## Volumes per atom of crystals of space group P-3m1

Using PBEsol in VASP, we calculated the volumes per atom of 12 crystals of space group P-3m1, and the results are listed below. The column for mean atomic mass is taken from the formula of each crystal, not from the calculations.

```
crystal    volume per atom (Å³)  mean atomic mass (u)
ZnNiSn2                   18.69                    90
Ta2Co3Si4                 14.03                    72
TiCuS2                    14.64                    44
TlIr2Si2                  16.81                   129
Cd2TeSe                   24.67                   108
Al2InPt                   20.00                    91
TiWCN                     10.11                    64
BaGa2H2                   16.63                    56
Cu3P                      12.30                    55
As3Se2S                   20.02                    69
Hf8Al4CN3                 15.59                    99
La3CdHg2                  28.41                   155
```

There is a general tendency for the mean atomic mass to be higher in crystals whose volume per atom is larger. Exceptions exist. For As3Se2S, the volume per atom is 20.02 Å³ and the mean atomic mass 69 u, for Hf8Al4CN3 they are 15.59 Å³ and 99 u, so the volume per atom of As3Se2S is larger while its mean atomic mass is lower.

TlIr2Si2 and BaGa2H2 have nearly the same volume per atom (16.81 Å³ and 16.63 Å³), but their mean atomic mass differs clearly: 129 u against 56 u. For volume per atom, the extremes are La3CdHg2 (28.41 Å³), with the largest value, and TiWCN (10.11 Å³), with the smallest value.